The table below lists the band gap and density of 11 crystals that contain silver, calculated at the HSEsol level with the unnamed code.

```
crystal      structure  band gap (eV)  density (g/cm³)
LiAl2AgS4          I-4           3.90            3.076
LiAl2AgSe4         I-4           3.13            4.319
LiAl2AgTe4         I-4           2.76            4.792
NaGa2AgTe4         I-4           1.63            5.156
MgScAg2        Heusler           0.00            6.365
Zr3Al3Ag2Pd      P-62m           0.00            6.978
InAgO2            R-3m           1.64            7.370
Cu2AgSn3          R-3c           0.00            8.319
CuAg2Sn3          R-3c           0.00            8.355
CuAg5Sn6           R-3           0.00            8.370
AgSn         NiAs type           0.00            8.403
```

The highest density belongs to AgSn (8.403 g/cm³) and the lowest to LiAl2AgS4 (3.076 g/cm³). Crystals whose density is higher mostly show a smaller band gap. This does not hold for every pair. InAgO2 has the higher density (7.370 g/cm³ against 6.365 g/cm³ for MgScAg2), yet its band gap is larger: 1.64 eV against 0.00 eV.